We calculated the density and volume per atom for 11 crystals of space group Amm2 and collected the results in the table below. The method was rev-vdW-DF2, and the program was CP2K. Unlike the other columns, the mean atomic mass needed no calculation. We worked it out from the formula.

```
crystal      mean atomic mass (u)  density (g/cm³)  volume per atom (Å³)
VIn2PO8                      36.6             4.64                  13.1
Al3GaSb4                     79.7             4.38                  30.2
Y2Re4SiGeC2                 104.7            11.00                  15.8
Ba8Bi2AsP                   135.2             5.31                  42.3
HgPI2N                       99.9             5.12                  32.4
HfRh3Ir3As4                 124.0            12.96                  15.9
CaTiO3                       27.2             3.85                  11.7
Ta2Ru3MoSi3                  93.9            10.76                  14.5
AlBN2                        16.5             2.51                  10.9
AlB2N3                       15.1             2.47                  10.2
GeSn4C3                      72.9             6.09                  19.9
```

When we sorted the crystals by mean atomic mass, the volume per atom mostly rose along with it: where the mean atomic mass was higher, the volume per atom was usually larger too. Not all crystals followed this. Compared with Al3GaSb4, Y2Re4SiGeC2 had a higher mean atomic mass, 104.7 u against 79.7 u, and still a smaller volume per atom, 15.8 Å³ against 30.2 Å³. These results did not show whether each of the crystals can be made in practice, and some of them exist only on paper.